### Mean nearest-neighbour distance and density for a set of crystals of space group Pmmm that contain tellurium

This table gives the mean nearest-neighbour distance and density of 8 crystals of space group Pmmm that contain tellurium, as obtained from PBE calculations carried out in the unnamed code. Unlike the other columns, the mean atomic mass does not come from the calculations but simply from the formula.

```
crystal     mean nearest-neighbour distance (Å)  density (g/cm³)  mean atomic mass (u)
Pb4Te2SeS                                  3.16             7.69                149.38
Sn3Pb3Te5S                                 3.16             6.93                137.32
Ge3Pb3Te5S                                 3.08             6.83                125.80
Cd3Pb3Te5S                                 3.07             7.29                135.74
MnCdTe2                                    2.98             6.59                105.64
Cd3Hg3Te5S                                 2.95             8.07                134.09
Cd3Ge3Te5S                                 2.93             6.38                102.10
Zn3Cd3Te5S                                 2.86             6.59                100.29
```

Of all entries, Cd3Hg3Te5S shows the highest density, at 8.07 g/cm³, while Cd3Ge3Te5S shows the lowest density, at 6.38 g/cm³. Looking down the table, one sees that the mean atomic mass mostly follows the density: crystals with a higher density usually have a higher mean atomic mass. The trend does not hold for Cd3Hg3Te5S and Sn3Pb3Te5S. Although Cd3Hg3Te5S has the higher density of the two (8.07 g/cm³ against 6.93 g/cm³), its mean atomic mass is lower than that of Sn3Pb3Te5S (134.09 u against 137.32 u). The lower density of Sn3Pb3Te5S comes from the room its atoms take up: the volume per atom is 32.9 Å³, while that of Cd3Hg3Te5S is 27.6 Å³. As density is mean atomic mass over volume per atom, this outweighs the heavier atoms of Sn3Pb3Te5S.